# Calculated ionisation energy and electron affinity for films that contain oxygen

Calculated ionisation energy and electron affinity of 6 films that contain oxygen (HSE06+D3(BJ), the unnamed code). The structures used here were relaxed with PBE in advance.

```
crystal,crystal structure,film,ionisation energy (eV),electron affinity (eV)
Rb2SnO2(100),P2_12_12_1,5.9 Å,3.3,0.73
InCuO2(11-20),R-3m,8.4 Å,5.2,3.86
GaCuO2(10-10),P6_3/mmc,10.5 Å,5.9,3.92
ScInCdO4(11-20),R3m,7.0 Å,6.5,3.67
NaNbO3(10-11),R-3,8.9 Å,7.5,2.20
HfO2(001),P2_1/c,10.6 Å,8.2,2.36
```

These entries show no clear dependence of the electron affinity on the ionisation energy. The largest electron affinity belongs to GaCuO2(10-10), at 3.92 eV. The smallest electron affinity belongs to Rb2SnO2(100), at 0.73 eV.